For this exercise we took 9 films with (100) faces and calculated their work function and density of states near the Fermi level with PW91, using VASP 6.6.1. The results are in the table. The structures used here came from an earlier relaxation with PBEsol.

\begin{tabular}{lrrrr}
\hline
crystal & crystal structure & film & work function (eV) & DOS within 0.2 eV of the Fermi level (states/eV per atom) \\
\hline
Ni3PdPt(100) & – & 7 Å, Pt at the surface & 5.33 & 1.75 \\
AlCuRu2(100) & Pmn2\_1 & 8.6 Å & 4.86 & 0.88 \\
HfNi2Si2(100) & I4/mmm & 7.4 Å & 4.70 & 0.83 \\
HfTiSi2(100) & Pmn2\_1 & 3.7 Å & 4.17 & 0.72 \\
TiSi(100) & Cmmm & 14.5 Å & 3.84 & 0.66 \\
ScAu2(100) & I4/mmm & 8.8 Å & 3.98 & 0.55 \\
NbIrSi(100) & Pnma & 9.6 Å & 4.83 & 0.50 \\
Pt4Si3Ge(100) & – & 11 Å, Ge at the surface & 4.79 & 0.32 \\
PtSi(100) & – & 11 Å, Si at the surface & 4.97 & 0.28 \\
\hline
\end{tabular}

Looking down the density of states near the Fermi level column, we found the largest value for Ni3PdPt(100) (1.75 states/eV per atom) and the smallest for PtSi(100) (0.28 states/eV per atom). We looked for a trend between the density of states near the Fermi level and the work function and did not find one in this table. Averaged over the 6 crystals that contain silicon, the density of states near the Fermi level was 0.55 states/eV per atom. Averaged over the others, it was 1.06 states/eV per atom.